Crystals that contain germanium: band gap, volume per atom and density

The table covers 7 crystals that contain germanium. Each row gives band gap, volume per atom and density as calculated with PBEsol+U, using Quantum ESPRESSO 7.5.

| crystal | structure | band gap (eV) | volume per atom (Å³) | density (g/cm³) |
|---|---|---|---|---|
| HfTi2GeO8 | P3 | 3.85 | 24.666 | 2.664 |
| LaTaGe2O8 | I-4m2 | 3.02 | 12.618 | 6.504 |
| GeO2 | Fd-3m | 2.86 | 20.831 | 2.780 |
| GeO2 | I4_1/amd | 2.39 | 10.514 | 5.508 |
| TiGeO4 | P321 | 3.78 | 19.487 | 2.620 |
| TiGeO4 | F-43m | 4.51 | 22.791 | 2.240 |
| SiGeO4 | Cmmm | 3.07 | 8.625 | 5.285 |

Crystals with a larger band gap mostly have a lower density, though not without exception. HfTi2GeO8 and TiGeO4 (P321) go against this: HfTi2GeO8 has the larger band gap (3.85 eV against 3.78 eV), yet its density is higher, 2.664 g/cm³ against 2.620 g/cm³. The mean density is 2.508 g/cm³ among the crystals that contain titanium (there are 3) and 5.019 g/cm³ among the others. TiGeO4 (F-43m) has the lowest density, 2.240 g/cm³, and LaTaGe2O8 the highest, 6.504 g/cm³.